Below are the band gap and Young's modulus of 6 crystals of three elements. None of these numbers are measured. They come from r2SCAN+rVV10 calculations done in VASP.

```
crystal	band gap (eV)	Young's modulus (GPa)
Si5Ge2C (P-42m)	0.00	187
La3InO (Pm-3m)	0.00	105
SnPbO2 (P4/nmm)	0.61	53
GaTlSe2 (I4/mcm)	0.75	42
Sc5GaN6 (P-62m)	1.17	193
Ga3As2P (I-4m2)	1.42	125
```

Averaged over the 3 entries that contain gallium, the band gap is 1.11 eV, compared with 0.20 eV for the remaining ones. I could not see any consistent connection between the band gaps and the Young's moduli in this set.